Below are bulk modulus, formation energy, transverse speed of sound and minimum optical phonon frequency for 7 crystals that contain carbon. These are calculated values, obtained with PET-MAD-S 1.6 in UPET.

| crystal | bulk modulus (GPa) | formation energy (eV/atom) | transverse speed of sound (km/s) | min. optical phonon at Γ (cm⁻¹) |
|---|---|---|---|---|
| Si4GeC5 (I-4) | 200 | −0.2046 | 6.7 | 278.59 |
| HfTi2CN2 (Imm2) | 244 | −1.7026 | 4.4 | 165.46 |
| V4C3 (Cmmm) | 232 | −0.6563 | 5.1 | 162.69 |
| TiTaNbC3 (I4mm) | 244 | −0.8604 | 4.3 | 121.92 |
| Si4SnC (Imm2) | 100 | 0.3401 | 4.0 | 116.20 |
| Hf3MoC4 (R-3m) | 246 | −0.8408 | 3.8 | 88.35 |
| Ta3NbC4 (C2/m) | 248 | −0.7285 | 3.3 | 40.32 |

- Of all crystals listed, Si4SnC has the highest formation energy (0.3401 eV/atom) and HfTi2CN2 the lowest (−1.7026 eV/atom).
- A higher formation energy tends to go with a lower bulk modulus. This is a tendency, not a strict rule.
- Ta3NbC4 and HfTi2CN2 go against this tendency. Ta3NbC4 has the higher formation energy of the two (−0.7285 eV/atom against −1.7026 eV/atom). Yet its bulk modulus is higher: 248 GPa against 244 GPa.